**Elastic constant C33, volume per atom, Poisson's ratio and elastic constant C44 across crystals that contain aluminium**

We calculated elastic constant C33, volume per atom, Poisson's ratio and elastic constant C44 for 9 crystals that contain aluminium with LDA, using VASP. The table gives the results.

| crystal | C33 (GPa) | volume per atom (Å³) | Poisson's ratio | C44 (GPa) |
|---|---|---|---|---|
| AlCuRh2 (P4/mmm) | 313 | 12.539 | 0.33 | 139 |
| Sc2AlInO6 (R3) | 278 | 10.699 | 0.32 | 86 |
| Al2PN (P-4m2) | 166 | 14.501 | 0.30 | 87 |
| Al3Ga3As5P (P3m1) | 154 | 21.884 | 0.26 | 39 |
| AlIn4As2P3 (R3m) | 130 | 24.843 | 0.29 | 29 |
| Al2BiAs (P3m1) | 116 | 26.622 | 0.29 | 23 |
| Al4Sb2AsP (I-4) | 99 | 24.727 | 0.27 | 47 |
| Al3Sb2As (I-4m2) | 90 | 26.585 | 0.28 | 41 |
| LiAlSe2 (R-3m) | 88 | 17.899 | 0.20 | 32 |

A higher Poisson's ratio generally goes with a higher elastic constant C33 in this set. Against this tendency, Al2BiAs has a higher Poisson's ratio than Al3Ga3As5P (0.29 against 0.26) and still a lower elastic constant C33 (116 GPa against 154 GPa). Of the crystals listed, AlCuRh2 has the highest Poisson's ratio (0.33) and LiAlSe2 the lowest Poisson's ratio (0.20).